### Crystals of space group C2/m that contain gold: calculated maximum atomic spin moment, lattice parameter b, lattice parameter c and mean nearest-neighbour distance

The following table summarizes the maximum atomic spin moment, lattice parameter b, lattice parameter c and mean nearest-neighbour distance of 11 crystals of space group C2/m that contain gold, as calculated with VASP 6.6.1 at the PBEsol level.

| crystal | max. spin moment of an atom (μB) | b (Å) | c (Å) | mean nearest-neighbour distance (Å) |
|---|---|---|---|---|
| CoCuAu2 | 1.711 | 2.74 | 4.903 | 2.656 |
| NiAu | 0.344 | 2.77 | 4.482 | 2.536 |
| CoAgAu2 | 1.750 | 2.77 | 4.987 | 2.699 |
| FeAu3 | 2.972 | 2.81 | 4.913 | 2.742 |
| FeAuO2 | 3.334 | 2.90 | 6.404 | 1.995 |
| CrAuO2 | 2.663 | 2.98 | 6.397 | 2.003 |
| ZrMnAu | 3.083 | 3.03 | 6.627 | 2.704 |
| MnAu4 | 3.918 | 3.96 | 6.433 | 2.813 |
| VAu4 | 1.944 | 3.97 | 6.405 | 2.797 |
| CrAu4 | 3.449 | 3.98 | 6.399 | 2.815 |
| Au4Mo | 1.304 | 4.09 | 6.359 | 2.821 |

The largest maximum atomic spin moment in the table is found for MnAu4 (3.918 μB), and the smallest for NiAu (0.344 μB). A larger maximum atomic spin moment is generally accompanied by a larger lattice parameter c, although the trend is not strict.

A deviation is observed for FeAu3 compared with VAu4. Its maximum atomic spin moment is larger (2.972 μB against 1.944 μB), but its lattice parameter c (4.913 Å) is smaller than that of VAu4 (6.405 Å). Likewise, CrAu4 has a larger maximum atomic spin moment than ZrMnAu (3.449 μB and 3.083 μB, respectively), yet the lattice parameter c of CrAu4 is smaller (6.399 Å compared with 6.627 Å).